The table lists 6 films with (110) faces together with their surface energy, electron affinity and minimum direct gap, as calculated with PBE+D4 in CP2K.

<table>
<tr><th>crystal</th><th>crystal structure</th><th>film</th><th>surface energy (J/m²)</th><th>electron affinity (eV)</th><th>minimum direct gap (eV)</th></tr>
<tr><td>GaP(110)</td><td>zinc blende</td><td>5.8 Å</td><td>1.136</td><td>4.9</td><td>0.9</td></tr>
<tr><td>LiH(110)</td><td>rock salt</td><td>9.8 Å</td><td>0.919</td><td>1.2</td><td>3.1</td></tr>
<tr><td>SrH2(110)</td><td>fluorite</td><td>10.4 Å</td><td>0.628</td><td>1.8</td><td>1.4</td></tr>
<tr><td>SrCaSbI(110)</td><td>P4/mmm</td><td>13.2 Å</td><td>0.368</td><td>3.2</td><td>0.4</td></tr>
<tr><td>RbH(110)</td><td>rock salt</td><td>12.6 Å</td><td>0.333</td><td>0.8</td><td>2.6</td></tr>
<tr><td>KCl(110)</td><td>CsCl type</td><td>16.3 Å</td><td>0.267</td><td>1.2</td><td>4.3</td></tr>
</table>

The minimum direct gap is largest for KCl(110) and smallest for SrCaSbI(110), with values of 4.3 eV and 0.4 eV. As a rough rule here, the larger the minimum direct gap, the smaller the electron affinity. A case that breaks the pattern is KCl(110) next to RbH(110). Its minimum direct gap is larger, 4.3 eV compared with 2.6 eV, and still its electron affinity is larger, 1.2 eV compared with 0.8 eV.